Computed density and mean nearest-neighbour distance of crystals that contain tungsten

The density and mean nearest-neighbour distance shown here were obtained from revPBE calculations in GPAW for 11 crystals that contain tungsten. Unlike the other columns, the mean atomic mass did not come from the calculations, since it follows from the formula alone.

```
crystal  structure  mean atomic mass (u)  density (g/cm³)  mean nearest-neighbour distance (Å)
AgW      CsCl type                145.86           14.387                                2.796
WO3        P-42_1m                 57.96            6.613                                1.796
WC       NiAs type                 97.93           15.237                                2.220
TaW3         Pm-3n                183.12           17.808                                2.651
TaW2        I4/mmm                182.88           17.987                                2.777
W2SiC        P-6m2                101.94           13.181                                2.314
W2MoSi6       C222                 70.24            8.484                                2.582
W2Ge        I4/mmm                146.77           15.469                                2.741
W2SiGe       P-6m2                117.10           12.342                                2.546
VW            Cmmm                117.39           12.966                                2.669
Ta2VWC2       P3m1                103.45           13.148                                2.141
```

AgW had the largest mean nearest-neighbour distance of all the crystals, 2.796 Å, whereas the mean nearest-neighbour distance of WO3 was the smallest, 1.796 Å. I found that a larger mean nearest-neighbour distance usually went together with a higher mean atomic mass. The trend was broken by AgW and TaW3: although the mean nearest-neighbour distance of AgW (2.796 Å) was larger than that of TaW3 (2.651 Å), its mean atomic mass (145.86 u) was lower than that of TaW3 (183.12 u). Although the mean nearest-neighbour distance of TaW3 (2.651 Å) was very close to that of VW (2.669 Å), the mean atomic mass was clearly different: 183.12 u for TaW3 and 117.39 u for VW.